### Minimum direct gap and ionisation energy across a set of films that contain nitrogen

This section looks at 8 films that contain nitrogen. For each of them, the minimum direct gap and ionisation energy were calculated with PW91, using Quantum ESPRESSO. For the relaxation of the crystal structures, PBE was used, a different method from the one behind these values.

| crystal | crystal structure | film | minimum direct gap (eV) | ionisation energy (eV) |
|---|---|---|---|---|
| Si3N4(0001) | P6_3/m | 7.3 Å | 1.9 | 5.835 |
| MgSiN2(110) | I-42d | 8.2 Å | 2.6 | 5.339 |
| In2PN(11-20) | P3m1 | 7.8 Å | 0.7 | 5.291 |
| Sc2AlN3(10-10) | P-3m1 | 5.4 Å | 1.9 | 5.005 |
| LuScN2(001) | – | 10 Å, Sc at the surface | 0.3 | 3.985 |
| LuN(001) | – | 10 Å, Lu at the surface | 0.4 | 3.321 |
| Sc5AlN6(100) | C2/m | 14.2 Å | 0.2 | 3.196 |
| NbN(110) | I4_1md | 5.1 Å | 0.3 | 3.042 |

Crystals with a larger minimum direct gap mostly have a higher ionisation energy as well, although this is a tendency and not a strict rule. An exception is MgSiN2(110): its minimum direct gap is larger than that of Si3N4(0001) (2.6 eV against 1.9 eV), yet its ionisation energy is lower (5.339 eV against 5.835 eV).